Each row of the table is one of 8 iodine-doped crystals that contain tellurium, and the columns give the distance to the site's neighbours and change in volume per atom. These values were obtained by calculation with r2SCAN+D3(BJ)-ATM in the unnamed plane-wave code.

| crystal | crystal structure | defect | mean distance to neighbours (Å) | change in volume (%) |
|---|---|---|---|---|
| HgTe | zinc blende | I-doped, cell of 32 atoms | 3.17 | 2.08 |
| AlCd2AgTe4 | Pmm2 | I-doped, cell of 32 atoms | 3.09 | 1.43 |
| Ga2CuAgTe2Se2 | C2 | I-doped, cell of 40 atoms | 2.83 | 1.28 |
| Pt3Te4 | R-3m | I-doped, cell of 28 atoms | 2.79 | 0.83 |
| ThBaTe4 | C2/m | I-doped, cell of 36 atoms | 3.30 | 0.36 |
| ZrTe | WC type | I-doped, cell of 36 atoms | 2.94 | 0.16 |
| Hf5Te4 | I4/m | I-doped, cell of 27 atoms | 2.97 | -0.07 |
| Hf2TeSe2S | P3m1 | I-doped, cell of 24 atoms | 2.94 | -0.24 |

Start by finding the ends of the range. I-doped HgTe has the largest change in volume per atom in the table, 2.08 %, and I-doped Hf2TeSe2S has the smallest change in volume per atom, -0.24 %. If you look for a link between distance to the site's neighbours and change in volume per atom here, you will not find a clear one.